Computed electron mean free path at 300 K and Fermi velocity for crystals of two elements

Calculations with PBEsol in the unnamed plane-wave code provided the electron mean free path at 300 K and Fermi velocity of the 19 crystals of two elements listed here.

| crystal | electron mean free path at 300 K (nm) | mean Fermi velocity (×10⁵ m/s) |
|---|---|---|
| CuAg (WC type) | 24.5 | 11.012 |
| NbW2 (P-3m1) | 23.2 | 8.053 |
| InAg3 (P-3m1) | 19.7 | 10.698 |
| NbMo (CsCl type) | 16.0 | 8.687 |
| SrSi2 (R-3m) | 15.2 | 4.444 |
| AgPt (I4_1/amd) | 13.5 | 3.274 |
| LiCd (Fd-3m) | 13.3 | 10.374 |
| YSi2 (R-3m) | 11.3 | 5.573 |
| ZrAu (P4/nmm) | 9.8 | 4.859 |
| IrRu3 (P-6m2) | 7.8 | 6.128 |
| PdRu (P4/nmm) | 7.5 | 4.633 |
| AuSn2 (R-3m) | 6.8 | 9.621 |
| PtRh (P4/nmm) | 6.6 | 3.484 |
| TiW2 (CdI2 type) | 5.5 | 3.826 |
| Pd3Pt (P-6m2) | 3.6 | 2.540 |
| LiZr (CsCl type) | 3.2 | 3.301 |
| TaNb (Cmmm) | 3.0 | 5.442 |
| YTe (WC type) | 2.7 | 2.726 |
| TiAg (P-3m1) | 2.2 | 2.425 |

In this set, TiAg has the shortest electron mean free path at 300 K, 2.2 nm, and CuAg the longest, 24.5 nm. Crystals with a higher Fermi velocity mostly have a longer electron mean free path at 300 K as well. The tendency fails for AuSn2 and SrSi2. Although AuSn2 has the higher Fermi velocity, 9.621 ×10⁵ m/s against 4.444 ×10⁵ m/s, its electron mean free path at 300 K of 6.8 nm is shorter than the 15.2 nm of SrSi2. With nearly equal Fermi velocity, 3.274 ×10⁵ m/s for AgPt and 3.301 ×10⁵ m/s for LiZr, the two crystals still differ clearly in electron mean free path at 300 K, 13.5 nm compared with 3.2 nm.